## Molybdenum-doped crystals: distance to the site's neighbours and density of states near the Fermi level

Each of the 10 molybdenum-doped crystals in the table has its distance to the site's neighbours and density of states near the Fermi level listed, as calculated with r2SCAN in the unnamed plane-wave code.

| crystal | crystal structure | defect | mean distance to neighbours (Å) | DOS within 0.4 eV of the Fermi level (states/eV per atom) |
|---|---|---|---|---|
| Hf3TaC4 | P4/mmm | Mo-doped, cell of 32 atoms | 2.287 | 0.22 |
| ScB2 | P6/mmm | Mo-doped, cell of 54 atoms | 2.492 | 0.25 |
| CoSi2 | fluorite | Mo-doped, cell of 24 atoms | 2.519 | 0.26 |
| TiAl6W | P4/mmm | Mo-doped, cell of 32 atoms | 2.787 | 0.28 |
| TiRu | CsCl type | Mo-doped, cell of 32 atoms | 2.657 | 0.36 |
| TiCrC2 | R-3m | Mo-doped, cell of 28 atoms | 2.115 | 0.48 |
| TaBe2 | cubic Laves | Mo-doped, cell of 24 atoms | 2.697 | 0.53 |
| V3Al2WC2 | P3m1 | Mo-doped, cell of 32 atoms | 2.096 | 0.55 |
| Mn2CoNi9 | P4/mmm | Mo-doped, cell of 48 atoms | 2.518 | 0.76 |
| Cr23C6 | Fm-3m | Mo-doped, cell of 29 atoms | 2.162 | 0.77 |

Of all entries, Mo-doped TiAl6W has the largest distance to the site's neighbours (2.787 Å) and Mo-doped V3Al2WC2 the smallest distance to the site's neighbours (2.096 Å). Sorting the crystals by distance to the site's neighbours leaves the densities of states near the Fermi level without a clear trend. Of the crystals in the table, 4 contain carbon. Their mean distance to the site's neighbours is 2.165 Å, and that of the others is 2.612 Å. The distance to the site's neighbours hardly differs between Mo-doped CoSi2 and Mo-doped Mn2CoNi9, at 2.519 Å and 2.518 Å, while the density of states near the Fermi level is 0.26 states/eV per atom for Mo-doped CoSi2 and 0.76 states/eV per atom for Mo-doped Mn2CoNi9.